**Results for crystals of two elements: mean nearest-neighbour distance, elastic constant C12, elastic constant C11 and shear modulus**

GPAW was used to calculate mean nearest-neighbour distance, elastic constant C12, elastic constant C11 and shear modulus at the PBEsol+D3(BJ) level for 12 crystals of two elements, and the table reports the values obtained.

```
crystal               mean nearest-neighbour distance (Å)  C12 (GPa)  C11 (GPa)  shear modulus (GPa)
ZnO (zinc blende)                                  1.9591     139.73        175                 37.4
GaN (zinc blende)                                  1.9649     169.79        281                 98.7
MgO (rock salt)                                    2.0900      88.27        329                136.3
ZnO (rock salt)                                    2.1184     155.40        288                 76.9
TeO2 (rutile)                                      2.1355     152.45        186                 48.4
ZnS (zinc blende)                                  2.2994      70.76        112                 34.5
ZnSe (zinc blende)                                 2.4152      59.07         94                 28.9
Li2S (antifluorite)                                2.4205      25.45         91                 35.6
Al2Au (antifluorite)                               2.5784     104.50        165                 42.8
GaSb (zinc blende)                                 2.6171      42.89         87                 32.0
GaBi (zinc blende)                                 2.7065      37.53         67                 21.9
SrHg (CsCl type)                                   3.3377      30.28         57                 20.5
```

- The data show a tendency for a higher elastic constant C12 to go with a higher elastic constant C11.
- The tendency does not hold for TeO2 compared with MgO. Although the elastic constant C12 of TeO2 is higher (152.45 GPa against 88.27 GPa), its elastic constant C11, 186 GPa, is lower than the 329 GPa of MgO.
- Going down the group in the series ZnO (zinc blende) 139.73 GPa, ZnS 70.76 GPa, ZnSe 59.07 GPa, the elastic constant C12 decreases monotonically.